Listed below are 18 crystals that contain silicon. For each, the volume per atom, maximum zone-centre phonon frequency without LO shift and minimum optical phonon frequency were obtained by calculation with PBEsol in the unnamed plane-wave code.

```
crystal            volume per atom (Å³)  max. phonon at Γ, no LO shift (cm⁻¹)  min. optical phonon at Γ (cm⁻¹)
WSiN2 (P3m1)                      10.32                                977.24                           192.26
TaSiC2 (R3m)                      12.14                                719.69                           137.75
ZrSiC2 (R3m)                      13.14                                763.32                           128.61
SiCO4 (P2_1)                       9.86                               1221.18                           128.05
SiSn3O8 (C2/m)                    10.97                                775.13                           116.05
Mg2SiGeSe6 (R3)                   21.59                                339.05                            88.10
Ni2Pt2SiGe (P4mm)                 12.97                                434.41                            86.58
HfRu2Si2 (I4/mmm)                 15.17                                520.45                            83.08
Pt2SiGe (P4mm)                    15.04                                332.29                            82.87
CaCdSi2O6 (C2/c)                  12.15                               1036.41                            74.60
NbV2WSi4 (Pmm2)                   14.04                                443.01                            73.89
ZrTi3Si4 (Pmmm)                   14.96                                387.67                            73.08
NaCuSi (P6_3/mmc)                 19.55                                351.84                            65.35
Si5C (P-3m1)                      16.46                                719.32                            52.19
Ag2SiO3 (Pmmn)                    12.60                               1048.53                            36.09
AuSi4 (Ccce)                      15.98                                363.83                            21.03
Tl2SiI5Br (I4mm)                  34.28                                325.18                           -27.04
Si3C (P2_1/m)                     15.04                                812.96                          -638.85
```

Crystals with a higher maximum zone-centre phonon frequency without LO shift tend to have a smaller volume per atom. A counterexample is provided by Si3C and Ni2Pt2SiGe. The maximum zone-centre phonon frequency without LO shift is 812.96 cm⁻¹ for Si3C and 434.41 cm⁻¹ for Ni2Pt2SiGe, so that of Si3C is higher. The volume per atom is 15.04 Å³ for Si3C and 12.97 Å³ for Ni2Pt2SiGe, so that of Si3C is larger. The 4 crystals that contain oxygen have a mean volume per atom of 11.39 Å³. For the remaining crystals the mean is 16.48 Å³.

In the table, negative frequencies denote imaginary modes. Their presence shows that the structure is not stable in the form considered.